## How crystals that contain rubidium differ in elastic constant C11 and elastic constant C44

None of the values below were measured. The elastic constant C11 and elastic constant C44 of these 19 crystals that contain rubidium were calculated with PBEsol in Quantum ESPRESSO.

```
crystal,structure,C11 (GPa),C44 (GPa)
RbYO2,R-3m,192.7,33.7
CsRbH2,P4/mmm,48.5,5.9
RbBr,CsCl type,37.4,7.3
RbBa2PCl2,P-6m2,43.6,10.4
RbCdBr3,cubic perovskite,54.5,9.3
RbCuF3,cubic perovskite,123.1,38.9
RbAgS,P4/nmm,59.2,12.4
Rb2Te,antifluorite,21.1,5.3
Rb3BrCl2,P-3m1,25.4,12.1
RbBiS2,R-3m,76.3,26.7
Rb2MnF6,Fm-3m,29.5,8.6
RbCu4S3,P4/mmm,101.0,26.7
Rb3VO8,I-42m,75.3,11.5
RbInH4,I-4m2,14.8,0.7
Rb3TaO8,I-42m,76.3,10.3
RbZnF3,cubic perovskite,128.5,38.5
RbO2,I4/mmm,37.5,0.8
RbNbO3,cubic perovskite,398.9,104.7
Rb2KTaO8,I-42m,78.5,10.7
```

Looking at elastic constant C44 alone, RbNbO3 leads with 104.7 GPa, and RbInH4 trails with 0.7 GPa. Where the elastic constant C11 is higher, the elastic constant C44 is mostly higher too. Not every pair fits. With an elastic constant C11 of 48.5 GPa, CsRbH2 is ahead of Rb3BrCl2 at 25.4 GPa, but its elastic constant C44 of 5.9 GPa is lower than the 12.1 GPa of Rb3BrCl2.